### Table of shear modulus, elastic constant C12, mean nearest-neighbour distance and Poisson's ratio for crystals that contain lithium

Each row holds one of 10 crystals that contain lithium. The columns give the shear modulus, elastic constant C12, mean nearest-neighbour distance and Poisson's ratio, calculated with PBEsol in GPAW 26.7.0.

| crystal | structure | shear modulus (GPa) | C12 (GPa) | mean nearest-neighbour distance (Å) | Poisson's ratio |
|---|---|---|---|---|---|
| LiYTe2 | R-3m | 22.3 | 20.8 | 3.00 | 0.25 |
| Li3Pb | Fm-3m | 18.1 | 23.3 | 2.87 | 0.23 |
| Li3Hg | Fm-3m | 10.2 | 26.4 | 2.81 | 0.34 |
| LiAlSn | half-Heusler | 32.9 | 31.3 | 2.77 | 0.22 |
| LiAlSi | half-Heusler | 54.3 | 33.5 | 2.56 | 0.18 |
| LiHgAs | half-Heusler | 26.1 | 39.0 | 2.72 | 0.29 |
| LiCrPBr | P3m1 | 29.7 | 39.4 | 2.51 | 0.27 |
| LiZn | Fd-3m | 29.8 | 39.6 | 2.63 | 0.24 |
| LiGaS2 | R-3m | 44.2 | 44.2 | 2.50 | 0.22 |
| LiCdPtSn | F-43m | 30.4 | 92.7 | 2.81 | 0.36 |

The mean nearest-neighbour distance ranges from 2.50 Å for LiGaS2 to 3.00 Å for LiYTe2. In most cases, the crystal with the larger mean nearest-neighbour distance has the lower shear modulus. Some pairs break this pattern. Against the trend, the shear modulus of LiAlSn is higher than that of LiCrPBr, at 32.9 GPa against 29.7 GPa. This holds although the mean nearest-neighbour distance of LiAlSn is larger, at 2.77 Å against 2.51 Å. Another exception is the pair of LiCdPtSn and LiHgAs. LiCdPtSn has the larger mean nearest-neighbour distance, with 2.81 Å against 2.72 Å. Yet the shear modulus of LiCdPtSn is higher, with 30.4 GPa against 26.1 GPa.